The table holds calculated gap between filled and empty levels and substitution energy of 8 point defects in crystals that contain nitrogen. Method: r2SCAN. Program: GPAW 26.7.0.

| crystal | crystal structure | defect | gap between filled and empty levels (eV) | substitution energy (eV) |
|---|---|---|---|---|
| BN | zinc blende | Pb-doped, cell of 54 atoms | 0.094 | 16.73 |
| Si3Ge3N8 | P31c | Sb-doped, cell of 28 atoms | 0.639 | 3.81 |
| AlBN2 | Pm | C-doped, cell of 32 atoms | 0.761 | 3.42 |
| Al5BN6 | R3 | Ge-doped, cell of 48 atoms | 0.813 | 3.21 |
| CuCSN | P6_3mc | Cd-doped, cell of 32 atoms | 0.000 | 1.79 |
| GeN2 | Pa-3 | C-doped, cell of 24 atoms | 0.000 | 1.51 |
| ZnGeN2 | Pna2_1 | B-doped, cell of 32 atoms | 0.000 | 1.16 |
| Sn3N4 | P31c | O-doped, cell of 28 atoms | 0.000 | -2.26 |

The mean gap between filled and empty levels is 0.556 eV for the 3 crystals that contain boron. It is 0.128 eV for the rest. Crystals with a larger gap between filled and empty levels mostly have a higher substitution energy as well. Ge-doped Al5BN6 does not follow this. Its gap between filled and empty levels is larger than that of Pb-doped BN, 0.813 eV against 0.094 eV. Yet its substitution energy is lower: 3.21 eV against 16.73 eV. The defects are neutral. Their energies are for atoms exchanged with the pure elements.